Computed minimum direct gaps for a set of crystals of space group C2/m

With VASP, the minimum direct gaps were computed at the PBE0 level for 9 crystals of space group C2/m, which are collected in the following table. These calculations were performed on structures that had already been relaxed at the PBEsol level. The column for the mean atomic mass is derived from the chemical formula of each crystal.

| crystal | minimum direct gap (eV) | mean atomic mass (u) |
|---|---|---|
| Cd2As2O7 | 4.6 | 44.2 |
| YAl2InN4 | 3.9 | 39.2 |
| Na6LiAuS4 | 4.7 | 39.2 |
| YSc2GaN4 | 2.9 | 38.1 |
| Zn2As2O7 | 4.9 | 35.7 |
| V2CdO6 | 4.8 | 34.5 |
| Na6LiAgS4 | 4.4 | 31.7 |
| YScAl2N4 | 3.6 | 30.5 |
| Na6LiCuS4 | 4.5 | 28.1 |

The minimum direct gap ranges from 2.9 eV for YSc2GaN4 to 4.9 eV for Zn2As2O7. From these values, no systematic dependence of the minimum direct gap on the mean atomic mass can be identified.

The average minimum direct gap differs between the 3 crystals that contain yttrium (3.5 eV) and the rest of the table (4.7 eV). No monotonic trend of the minimum direct gap is found along the series Na6LiCuS4 4.5 eV, Na6LiAgS4 4.4 eV, Na6LiAuS4 4.7 eV, although only a single element is replaced by the next one down its group. It is not shown by calculations of this type that all of these crystals can be made. Some have so far only been described on paper.